I calculated the minimum direct gaps of 13 crystals of space group P3m1 with WC in GPAW and list the results in the table below. The geometries come from an earlier relaxation with PBE, not from the method used for the properties. Unlike the other columns, the mean atomic mass requires no calculation and is derived from the formula alone.

| crystal | mean atomic mass (u) | minimum direct gap (eV) |
|---|---|---|
| AlBPN | 20.7 | 1.25 |
| Sc3AlGa2N6 | 32.1 | 2.56 |
| LaScO3 | 46.4 | 3.59 |
| YScInN3 | 48.5 | 1.98 |
| ScGaIn2N4 | 50.0 | 0.78 |
| Ga6AsP5 | 54.0 | 0.90 |
| LaYO3 | 55.2 | 4.35 |
| Zn2SeS | 60.4 | 1.24 |
| Al3Sb2As | 66.6 | 0.30 |
| Mg2Zn3Hg3S8 | 68.9 | 0.36 |
| ZnCd2SeS2 | 72.2 | 0.46 |
| Cd4Te3Se | 113.9 | 0.20 |
| Pb4Te3Se | 161.3 | 0.93 |

In terms of minimum direct gap, LaYO3 (4.35 eV) and Cd4Te3Se (0.20 eV) mark the two ends of the set. A higher mean atomic mass mostly goes along with a smaller minimum direct gap in this set.

An exception: LaYO3 has a higher mean atomic mass than AlBPN (55.2 u against 20.7 u), yet its minimum direct gap of 4.35 eV is larger than the 1.25 eV of AlBPN. Pb4Te3Se is a further exception: its mean atomic mass is higher than that of Al3Sb2As (161.3 u against 66.6 u), yet its minimum direct gap is larger than that of Al3Sb2As (0.93 eV against 0.30 eV).